Crystals that contain oxygen: band gap and maximum zone-centre phonon frequency without LO shift

Listed here are 7 crystals that contain oxygen together with their band gap and maximum zone-centre phonon frequency without LO shift, each calculated with LDA in VASP 6.6.1.

| crystal | structure | band gap (eV) | max. phonon at Γ, no LO shift (cm⁻¹) |
|---|---|---|---|
| GaCuO2 | R-3m | 1.163 | 733.21 |
| SnO2 | P3_221 | 1.410 | 740.05 |
| RuO2 | rutile | 0.000 | 740.26 |
| VWO4 | Cmmm | 0.000 | 746.13 |
| AlPb2BiO6 | P4/mmm | 0.000 | 786.58 |
| ZrGe3O8 | P2/m | 1.474 | 818.98 |
| TiWO5 | I4mm | 0.625 | 1044.97 |

The table does not suggest any clear connection between the band gap and the maximum zone-centre phonon frequency without LO shift.